# Calculated maximum gap near the Fermi level and maximum atomic spin moment of point defects in crystals that contain arsenic

The table below lists the maximum gap near the Fermi level and maximum atomic spin moment of 6 point defects in crystals that contain arsenic, all calculated with r2SCAN in VASP. The crystal structures used here had been relaxed beforehand with PBEsol.

```
crystal   crystal structure                               defect  max. gap near the Fermi level (eV)  max. spin moment of an atom (μB)
B2SbAs                  R3m         Sb vacancy, cell of 27 atoms                                 0.6                               0.4
CdAs2O6               P-31m           Mo-doped, cell of 27 atoms                                 2.0                               0.8
AsI3                      –    Ge-doped, sheet, cell of 32 atoms                                 1.8                               0.2
Cs2SiAs2               Ibam  As-on-Si antisite, cell of 30 atoms                                 0.5                               0.1
Al2AsP                  R3m     H interstitial, cell of 29 atoms                                 1.3                               0.1
MgSnAs2               I-42d         As vacancy, cell of 31 atoms                                 0.5                               0.1
```

Crystals with a larger maximum gap near the Fermi level tend to have a larger maximum atomic spin moment as well, although the trend is not without exceptions. The trend does not hold for Ge-doped AsI3 and the Sb vacancy in B2SbAs. With 1.8 eV, Ge-doped AsI3 has the larger maximum gap near the Fermi level (against 0.6 eV for the Sb vacancy in B2SbAs), but its maximum atomic spin moment is smaller: 0.2 μB against 0.4 μB.